We calculated mean nearest-neighbour distance, density, formation energy and effective hole mass for 7 crystals of space group R3m that contain sulfur. The method was PBEsol and the program was VASP. The results are collected in the table below.

```
crystal,mean nearest-neighbour distance (Å),density (g/cm³),formation energy (eV/atom),hole mass (mₑ)
BeHgS2,2.193,5.896,-0.4927,0.3
MgZn2BeS4,2.249,3.240,-0.9766,0.5
Zn4PbS5,2.365,4.861,-0.6728,0.5
MgZnCd2S4,2.419,4.029,-0.8464,0.4
Zn3Cd2Se4S,2.441,5.326,-0.6248,0.3
Cd7Se2S5,2.545,5.091,-0.5963,0.3
CdPb3Se2S2,2.907,7.807,-0.5229,0.3
```

The density is highest for CdPb3Se2S2 (7.807 g/cm³) and lowest for MgZn2BeS4 (3.240 g/cm³). On the whole, a higher formation energy goes with a higher density in this table. A few crystals may not follow this. BeHgS2 and CdPb3Se2S2 go against this tendency. BeHgS2 has the higher formation energy of the two (-0.4927 eV/atom and -0.5229 eV/atom), but its density of 5.896 g/cm³ is lower than that of CdPb3Se2S2, which is 7.807 g/cm³. The 4 crystals that contain zinc have a mean density of 4.364 g/cm³. For the rest, the mean is 6.265 g/cm³.